For 12 crystals of space group R-3m, formation energy and elastic constant C44 were calculated with the unnamed code at the PBEsol level, and the results are collected below. Unlike the other columns, the mean atomic mass comes from the formula and not from the calculations.

```
crystal,mean atomic mass (u),formation energy (eV/atom),C44 (GPa)
K4BrCl3,43,-1.961,13.85
CuScO2,35,-2.414,19.66
AgSnBi,145,0.061,20.60
HfZn3Ga3,83,-0.192,36.49
Lu4Zn2CuIr,136,-0.486,40.11
Si4Ge,37,0.009,54.08
CdCoO2,51,-0.727,54.80
Sc2GeS,49,-1.428,77.93
Sc3AlN4,27,-1.841,149.50
Ta2BP,101,-0.689,170.87
ScZrN2,41,-2.045,182.88
Ti3Nb2N5,40,-1.623,221.21
```

The highest elastic constant C44 in the table belongs to Ti3Nb2N5, at 221.21 GPa, and the lowest to K4BrCl3, at 13.85 GPa. As far as this table goes, knowing the mean atomic mass says little about the elastic constant C44. Of the crystals listed, 3 contain nitrogen. Their mean elastic constant C44 is 184.53 GPa, while the remaining ones average 54.27 GPa.